## Elastic constant C44, elastic constant C33 and Poisson's ratio of crystals that contain sulfur

Each row of the table is one of 13 crystals that contain sulfur, and the columns give the elastic constant C44, elastic constant C33 and Poisson's ratio. All values come from calculations with MACE-MPA-0, run in MACE.

```
crystal            C44 (GPa)  C33 (GPa)  Poisson's ratio
MoSn3S8 (R-3m)            17      72.63           0.2348
ZnBeS2 (P3m1)             32     183.52           0.2885
Pb2SeS (R-3m)             33      65.69           0.2898
SnPb2SeS2 (P3m1)          26      58.20           0.3089
CoCuS2 (R-3m)             22     306.23           0.3157
Ga2GeS (I-42d)            27      69.03           0.3241
Hg6TeSe2S3 (P3m1)         12      73.23           0.3522
AlInS3 (R-3c)             24     106.20           0.3557
NdTiSO2 (P4/mmm)          23     218.51           0.3558
Cd6TeSe2S3 (P3m1)         12      72.72           0.3573
CdHg2S3 (P3m1)            13      79.60           0.3638
CdS (wurtzite)            13      87.75           0.3686
Zn3HgTe2S2 (P3m1)         10      87.62           0.3779
```

The elastic constant C44 and the Poisson's ratio tend to run in opposite directions here: a higher elastic constant C44 usually comes with a lower Poisson's ratio. Ga2GeS and MoSn3S8 go against this tendency. The elastic constant C44 of Ga2GeS (27 GPa) is higher than that of MoSn3S8 (17 GPa), yet its Poisson's ratio (0.3241) is higher than the Poisson's ratio of MoSn3S8 (0.2348).